This table brings together the density and volume per atom of 14 crystals of space group P-42m. The numbers come from calculations with PET-OMat-S in UPET. Mean atomic masses are included for reference. They come from the formulas, not from the calculations.

```
crystal       density (g/cm³)  volume per atom (Å³)  mean atomic mass (u)
B4As2PN                   4.4                  11.2                 29.76
Al4As2PN                  3.3                  18.8                 37.84
Zr2HfTiO8                 6.7                  11.0                 44.73
Zr3HfO8                   7.0                  11.5                 48.35
NaLi2CuMoSe4              3.8                  25.0                 56.92
Ga4As2PN                  5.0                  19.6                 59.21
LiMgPdSn                  6.1                  17.5                 64.09
Zn3Cd3P4                  5.1                  21.6                 65.73
SiGePb2C4                 8.0                  14.7                 70.39
Mg3Cd3As4                 4.6                  25.6                 70.98
AlGa2InAs4                4.8                  25.1                 72.62
Ga4Sb2AsP                 5.0                  26.1                 78.54
In4As2PN                  5.4                  24.9                 81.76
Al2GaInSb4                4.8                  31.7                 90.69
```

The volume per atom spans from 11.0 Å³ for Zr2HfTiO8 up to 31.7 Å³ for Al2GaInSb4. There is a general tendency for a larger volume per atom to come with a higher mean atomic mass, with some exceptions. Compare SiGePb2C4 with NaLi2CuMoSe4: the mean atomic mass is higher for SiGePb2C4 (70.39 u against 56.92 u), while the volume per atom is smaller (14.7 Å³ against 25.0 Å³).